Table of c-axis lattice thermal conductivity at 300 K and mean nearest-neighbour distance for crystals of space group P3m1

For 6 crystals of space group P3m1, this entry gives c-axis lattice thermal conductivity at 300 K and mean nearest-neighbour distance as obtained from PET-OMat-S calculations in UPET. Unlike the other columns, the mean atomic mass requires no calculation beyond the formula.

| crystal | mean atomic mass (u) | c-axis lattice thermal conductivity at 300 K (W/(m K)) | mean nearest-neighbour distance (Å) |
|---|---|---|---|
| Al3Ga2InN6 | 34.94 | 49.0 | 1.94 |
| GaAlP2 | 39.66 | 40.0 | 2.38 |
| GaInBP3 | 48.05 | 7.7 | 2.21 |
| AlGaSbP | 62.36 | 16.3 | 2.49 |
| Al3GaSb4 | 79.71 | 19.2 | 2.69 |
| Al3Ga2InSb6 | 88.81 | 9.0 | 2.71 |

A larger mean nearest-neighbour distance goes, on the whole, with a higher mean atomic mass. Compared with GaInBP3, GaAlP2 has a larger mean nearest-neighbour distance, 2.38 Å against 2.21 Å. Even so, its mean atomic mass of 39.66 u is lower than that of GaInBP3, 48.05 u. Of the crystals listed, Al3Ga2InSb6 has the largest mean nearest-neighbour distance, 2.71 Å, and Al3Ga2InN6 the smallest, 1.94 Å. Such calculations leave open whether every crystal here can be made. Several are known only on paper.